**Calculated band gap, maximum zone-centre phonon frequency without LO shift and effective hole mass of crystals of three elements**

Here we present band gap, maximum zone-centre phonon frequency without LO shift and effective hole mass for 18 crystals of three elements, all calculated with r2SCAN in the unnamed code.

```
crystal    structure  band gap (eV)  max. phonon at Γ, no LO shift (cm⁻¹)  hole mass (mₑ)
Y3In2N5         R-3m           1.86                                584.45           0.613
Ba3SrTe4       Pm-3m           2.04                                108.82           0.415
Na6S5O          P31m           1.33                                674.95           2.903
ScGa5N6         P3m1           2.47                                741.72           0.587
Sc5GaN6        P-3m1           0.65                                681.24           0.594
HfSiO4      I4_1/amd           6.00                               1026.23           2.381
Al4Sb3As       P-43m           1.15                                357.33           0.208
LiNbO2      P6_3/mmc           1.84                                715.24           0.663
NbAlO4          Pbcn           3.20                                857.45           1.482
Al4SbAs3       P-43m           1.11                                393.11           0.239
VGa3O7           R3m           3.72                               1013.87           2.025
AlGa4Sb5       I-4m2           0.63                                334.42           0.089
MgZnSe2       Pmc2_1           2.51                                293.65           0.457
YScN2           Pmmn           0.45                                590.06           0.369
Al5Sb3P2         R3m           0.77                                439.71           0.257
Zn2Cd3Te5        R3m           1.20                                185.10           0.242
Al4GaN5          I-4           3.96                                736.16           0.643
Sc4InN5         R-3m           0.85                                660.22           0.404
```

As a general tendency, the maximum zone-centre phonon frequency without LO shift is higher in crystals whose effective hole mass is larger. For Ba3SrTe4 and Al4SbAs3 the pattern is reversed: Ba3SrTe4 leads in effective hole mass (0.415 mₑ against 0.239 mₑ), yet its maximum zone-centre phonon frequency without LO shift is lower (108.82 cm⁻¹ against 393.11 cm⁻¹). HfSiO4 shows the highest maximum zone-centre phonon frequency without LO shift in the table, at 1026.23 cm⁻¹, while Ba3SrTe4 shows the lowest, at 108.82 cm⁻¹.